Consider 15 crystals of space group Pm. For each of them, density and volume per atom were calculated with PBEsol, using VASP, and the results are collected in the table.

```
crystal       density (g/cm³)  volume per atom (Å³)
Pd3Pt2IrSi3             12.77                  14.2
GaIn3AsN3                6.53                  16.9
Sc2Zn2AlGaO8             4.79                  11.0
Ni2Mo2SiGe3              7.97                  14.5
Al3In3Sb5N               5.29                  27.4
ZrSi7Ge3C5               4.37                  13.4
Ti3SiO8                  2.70                  15.4
NiPt4Mo2Si5             11.23                  14.4
Li8Ga2Au4AsP             7.84                  14.4
Sc2GaBN4                 4.55                  10.3
TiTaNbVO8                6.28                  11.0
Al6Sb4AsP                3.93                  26.6
CsRbGe2Br6               3.94                  35.5
Ti2CoPtSi4               6.88                  13.9
Ti2NbAl5Co4              5.79                  13.4
```

The volume per atom ranges from 10.3 Å³ for Sc2GaBN4 up to 35.5 Å³ for CsRbGe2Br6. Within this table, volume per atom and density show no clear relation. Density is the mean atomic mass divided by the volume per atom. With the mass in u and the volume in Å³, multiplying the quotient by 1.6605 gives g/cm³. Both Pd3Pt2IrSi3 and Li8Ga2Au4AsP have close values of volume per atom (14.2 Å³ and 14.4 Å³), yet Pd3Pt2IrSi3 has a density of 12.77 g/cm³ and Li8Ga2Au4AsP one of 7.84 g/cm³.

Keep in mind that some of these crystals exist only on paper, and calculations like these do not tell us whether all of them can be made.